# Films that contain germanium: ionisation energy and band gap

For 6 films that contain germanium, ionisation energy and band gap were computed. The method was LDA, and the program was CP2K. The table shows the results.

| crystal | crystal structure | film | ionisation energy (eV) | band gap (eV) |
|---|---|---|---|---|
| Si3Ge(100) | Pmn2_1 | 7.8 Å, H-capped | 4.55 | 1.17 |
| SiGe5(100) | Imm2 | 4.0 Å, H-capped | 4.64 | 2.15 |
| Si5Ge(11-20) | P3m1 | 7.7 Å, H-capped | 4.61 | 1.17 |
| GeSn(110) | zinc blende | 6.5 Å, H-capped | 4.45 | 1.12 |
| SiGe(0001) | P-6m2 | 12.9 Å, H-capped | 3.94 | 0.69 |
| SiGe2Sn(110) | I-42d | 6.3 Å, H-capped | 4.52 | 1.45 |

SiGe5(100) has the largest band gap in the table, 2.15 eV. The smallest band gap belongs to SiGe(0001), with 0.69 eV. A higher ionisation energy mostly goes with a larger band gap. Si5Ge(11-20) and SiGe2Sn(110) break the trend. The ionisation energy is higher for Si5Ge(11-20) (4.61 eV) than for SiGe2Sn(110) (4.52 eV). The band gap is smaller for Si5Ge(11-20) (1.17 eV) than for SiGe2Sn(110) (1.45 eV).